Using PET-OMat-S in UPET, we computed the formation energy, mean nearest-neighbour distance and density of 12 crystals that contain tantalum. The table summarizes these results. The mean atomic mass column requires no calculation. The formula alone determines it.

| crystal | structure | mean atomic mass (u) | formation energy (eV/atom) | mean nearest-neighbour distance (Å) | density (g/cm³) |
|---|---|---|---|---|---|
| ScTaAl2 | Pmn2_1 | 70 | -0.188 | 2.65 | 6.2 |
| Ta3Si4Ge2C5 | Cm | 61 | 0.183 | 2.01 | 7.4 |
| TaNbSb2 | Cm | 129 | -0.032 | 2.80 | 10.0 |
| TaNb2N3 | Amm2 | 68 | -1.166 | 2.23 | 10.2 |
| TaRu3N4 | P-3m1 | 68 | 0.247 | 2.09 | 10.3 |
| HfTiTa2Nb2C6 | P3m1 | 71 | -0.731 | 2.23 | 10.3 |
| TiTa2Co9 | Cmmm | 78 | -0.251 | 2.54 | 11.0 |
| Ta3Cr3Ga2 | Pmm2 | 105 | 0.026 | 2.48 | 11.6 |
| Ta3AlRu8 | R3m | 115 | -0.013 | 2.67 | 12.3 |
| TaAlW | P-6m2 | 131 | 0.190 | 2.70 | 12.8 |
| TaWCN | Pmm2 | 98 | -0.659 | 2.21 | 15.0 |
| Ta8Co | I4/mmm | 167 | -0.026 | 2.79 | 16.0 |

Among these crystals, the formation energy is highest for TaRu3N4 (0.247 eV/atom). It is lowest for TaNb2N3 (-1.166 eV/atom). The table gives no clear link between the formation energy and the mean atomic mass. We separate the 3 crystals that contain niobium from the rest. Their mean formation energy is -0.643 eV/atom, against -0.055 eV/atom for the others.

Whether every crystal here can be made is not settled by such calculations. Some of them are known only on paper.